Calculated substitution energy, distance to the site's neighbours and change in volume per atom across cadmium-doped crystals

Below are 13 cadmium-doped crystals. For each one the table gives the substitution energy, distance to the site's neighbours and change in volume per atom, as calculated with PET-OMat-S in UPET.

| crystal | crystal structure | defect | substitution energy (eV) | mean distance to neighbours (Å) | change in volume (%) |
|---|---|---|---|---|---|
| NiPd5 | P-3m1 | Cd-doped, cell of 24 atoms | -0.932 | 2.81 | 1.25 |
| In | bcc | Cd-doped, cell of 32 atoms | 0.082 | 3.24 | -0.33 |
| InCuSe2 | I-42d | Cd-doped, cell of 32 atoms | 0.129 | 2.67 | -0.30 |
| ZnCu2SiSe4 | Pmn2_1 | Cd-doped, cell of 32 atoms | 0.183 | 2.67 | 1.48 |
| CuCSN | P6_3mc | Cd-doped, cell of 32 atoms | 0.295 | 2.15 | 4.02 |
| MgAl2Cu | Cmcm | Cd-doped, cell of 48 atoms | 0.621 | 3.01 | 0.29 |
| Cr4AlCuS8 | F-43m | Cd-doped, cell of 28 atoms | 1.581 | 2.62 | 2.31 |
| Na2TaO3 | C2/m | Cd-doped, cell of 36 atoms | 3.505 | 2.60 | 5.02 |
| CsCaCl3 | Cmmm | Cd-doped, −1.5% biaxial strain in the (110) plane, cell of 30 atoms | 4.034 | 2.66 | -0.73 |
| Sc2GaIn3N6 | P4mm | Cd-doped, cell of 48 atoms | 5.293 | 2.44 | 0.78 |
| Al5Ga2InN8 | P-42m | Cd-doped, cell of 32 atoms | 5.477 | 2.18 | 3.17 |
| Sc2Si2O7 | Fd-3m | Cd-doped, cell of 44 atoms | 7.005 | 2.17 | 1.49 |
| LaYAl2O6 | R32 | Cd-doped, cell of 40 atoms | 7.168 | 2.20 | 5.11 |

Of all entries, Cd-doped LaYAl2O6 has the highest substitution energy at 7.168 eV, and Cd-doped NiPd5 has the lowest substitution energy at -0.932 eV. On the whole, substitution energy and distance to the site's neighbours pull in opposite directions here: where the substitution energy is higher, the distance to the site's neighbours is usually smaller. Exceptions exist. Take Cd-doped CsCaCl3: its substitution energy, 4.034 eV, is higher than that of Cd-doped CuCSN, 0.295 eV. Yet its distance to the site's neighbours, 2.66 Å, is larger than that of Cd-doped CuCSN, 2.15 Å. Likewise, the substitution energy of Cd-doped MgAl2Cu (0.621 eV) is higher than that of Cd-doped InCuSe2 (0.129 eV), yet the distance to the site's neighbours of Cd-doped MgAl2Cu is larger, at 3.01 Å against 2.67 Å. On average, the substitution energy is 5.893 eV for the 3 crystals that contain oxygen, and 1.676 eV for the others.